The values below are calculated, not measured. They give the maximum shift of a host atom and density of states near the Fermi level of 7 point defects in crystals that contain yttrium, from PBE runs in the unnamed code.

```
crystal  crystal structure                                            defect  max. shift of a host atom (Å)  DOS within 0.4 eV of the Fermi level (states/eV per atom)
YS               rock salt                  N interstitial, cell of 33 atoms                           0.36                                                       0.42
YNi2Ge2             I4/mmm                  H interstitial, cell of 26 atoms                           0.16                                                       0.59
YZrCl2                   –               Zr vacancy, sheet, cell of 35 atoms                           0.16                                                       0.75
YZr2Hf                P3m1  Zr-on-Y antisite (site 1 of 3), cell of 48 atoms                           0.08                                                       1.13
LaY                    R3m        La vacancy (site 1 of 3), cell of 23 atoms                           0.06                                                       1.64
Y2ZnPt              P4/mmm                      Zn vacancy, cell of 31 atoms                           0.03                                                       0.67
GdYSb2                R-3m                Gd-on-Y antisite, cell of 28 atoms                           0.01                                                       0.36
```

The maximum shift of a host atom does not follow the density of states near the Fermi level in any clear way here. The density of states near the Fermi level is highest for the La vacancy in LaY (1.64 states/eV per atom) and lowest for the Gd-on-Y antisite in GdYSb2 (0.36 states/eV per atom).